Calculations with PBEsol in VASP supplied the formation energy and mean nearest-neighbour distance shown for the 11 crystals of space group Cm in this table.

| crystal | formation energy (eV/atom) | mean nearest-neighbour distance (Å) |
|---|---|---|
| AlGaIn2SbAs3 | -0.18 | 2.5469 |
| Zn3Cd5S8 | -0.68 | 2.3999 |
| MgZn3Se2S2 | -0.85 | 2.3790 |
| GaIn5SbAs5 | -0.16 | 2.5929 |
| AlGa4In3Sb8 | -0.07 | 2.6843 |
| KNa3Ag8S6 | -0.44 | 2.5923 |
| MgZnCd2Hg2O6 | -1.09 | 2.0660 |
| GaIn4Sb2As3 | -0.14 | 2.6124 |
| AlGa6SbAs6 | -0.28 | 2.4646 |
| LiLu4CuAg2S8 | -1.49 | 2.4242 |
| Mg2GeSnO6 | -2.06 | 1.8716 |

The formation energy and the mean nearest-neighbour distance move largely in step, and a larger mean nearest-neighbour distance is found mostly among the crystals whose formation energy is higher. Compare MgZn3Se2S2 with LiLu4CuAg2S8. The former has the higher formation energy, -0.85 eV/atom against -1.49 eV/atom, but its mean nearest-neighbour distance is smaller, 2.3790 Å against 2.4242 Å.